Band gaps in crystals of space group P-4m2

The band gaps of 7 crystals of space group P-4m2 were calculated with LDA+U, using VASP 6.6.1, and are collected in the table. Before these calculations, all structures were relaxed with PBEsol. The mean atomic mass requires no calculation, since it is fixed by the chemical formula.

| crystal | mean atomic mass (u) | band gap (eV) |
|---|---|---|
| ZrTiO4 | 33.85 | 2.70 |
| Ga2O3 | 37.49 | 0.00 |
| ZrTiS4 | 44.56 | 0.40 |
| Y2O3 | 45.16 | 1.58 |
| La2O3 | 65.16 | 2.07 |
| Gd2O3 | 72.50 | 1.30 |
| Lu2O3 | 79.59 | 1.09 |

Among the entries, the largest band gap belongs to ZrTiO4, at 2.70 eV, and the smallest to Ga2O3, at 0.00 eV. The band gap shows no systematic dependence on the mean atomic mass among these crystals.